**Results for films that contain hydrogen: ionisation energy, minimum direct gap and surface energy**

This table contains calculated values of ionisation energy, minimum direct gap and surface energy for 8 films that contain hydrogen. The calculations used PBEsol and were carried out in GPAW 26.7.0.

| crystal | crystal structure | film | ionisation energy (eV) | minimum direct gap (eV) | surface energy (J/m²) |
|---|---|---|---|---|---|
| LiAlH4(110) | P-43m | 14.2 Å | 6.71 | 3.752 | 0.22 |
| Mg2OsH6(111) | Fm-3m | 15.3 Å | 5.23 | 3.235 | 0.55 |
| Cs2PtH6(110) | Fm-3m | 9.4 Å | 5.16 | 3.728 | 0.17 |
| CaH2(010) | Pnma | 7.1 Å | 4.35 | 3.112 | 0.74 |
| SrH2(001) | Pnma | 7.2 Å | 4.33 | 2.995 | 0.62 |
| Rb2CaH4(001) | I4/mmm | 7.3 Å | 3.95 | 2.961 | 0.14 |
| Rb4HCl3(110) | P4/mmm | 16.2 Å | 3.91 | 3.167 | 0.10 |
| Ca2OsH6(111) | Fm-3m | 12.4 Å | 3.90 | 2.694 | 0.59 |

The data show a tendency for a larger minimum direct gap to go with a higher ionisation energy. Rb4HCl3(110) and SrH2(001) deviate from this tendency. Rb4HCl3(110) has the larger minimum direct gap of the two (3.167 eV against 2.995 eV), yet its ionisation energy is lower than that of SrH2(001) (3.91 eV against 4.33 eV). Of all entries, LiAlH4(110) has the highest ionisation energy, 6.71 eV, and Ca2OsH6(111) the lowest, 3.90 eV.